**Computed values of formation energy and density for crystals of space group Imma**

The 19 crystals of space group Imma in the table below are compared by their formation energy and density, which were computed with Quantum ESPRESSO at the PBE level. The mean atomic mass in the table is not a result of the calculations, since it follows directly from the chemical formula.

```
crystal    formation energy (eV/atom)  density (g/cm³)  mean atomic mass (u)
HfCoNi                        −0.3958           12.012                    99
Hf2TiNbN4                     −1.5282           10.440                    69
Zr2CN                         −1.3921            6.867                    52
YZnSn                         −0.4336            6.680                    91
YZnIn                         −0.3665            6.653                    90
TaNbAl4                       −0.2890            6.498                    64
ZrHfSi2S2                     −1.1767            6.363                    65
Y2NbBiO7                      −2.7536            6.332                    54
ZrTaAl4                       −0.3657            6.139                    63
AlInCdO4                      −1.8936            6.035                    45
NaBiSe2                       −0.6730            6.011                    97
KPbP                          −0.0647            5.362                    92
BaSrF4                        −3.8938            4.470                    50
ZnCdGeS4                      −0.3866            4.307                    54
Li2PtP2O7                     −1.9459            4.033                    32
ZnCdSiS4                      −0.4941            3.981                    48
TiSnS4                        −0.7728            3.630                    49
Li2PdP2O7                     −1.9783            3.106                    25
Li2NiP2O7                     −2.0315            2.751                    21
```

The density and the mean atomic mass appear to be linked, since a higher density generally comes with a higher mean atomic mass in this set. An example that breaks the trend is Zr2CN, whose density of 6.867 g/cm³ is higher than the 5.362 g/cm³ of KPbP, but whose mean atomic mass of 52 u is lower than the 92 u of KPbP. It may seem surprising that KPbP is less dense than Zr2CN even though its atoms are heavier. The explanation is that each atom of KPbP occupies 28.622 Å³, against 12.603 Å³ for Zr2CN, and since density is mean atomic mass over volume per atom, the extra space more than makes up for the heavier atoms. The crystals TaNbAl4 and NaBiSe2 break the pattern as well, since TaNbAl4 combines the higher density of the two (6.498 g/cm³ vs. 6.011 g/cm³) with a lower mean atomic mass (64 u vs. 97 u). For NaBiSe2 the volume per atom is 26.930 Å³, while for TaNbAl4 it is 16.260 Å³. Because density is obtained by dividing the mean atomic mass by the volume per atom, this larger volume is why NaBiSe2 is the less dense crystal, even though its atoms are heavier. In terms of density, AlInCdO4 and NaBiSe2 are almost the same (6.035 g/cm³ against 6.011 g/cm³), whereas their mean atomic mass is clearly different (45 u against 97 u).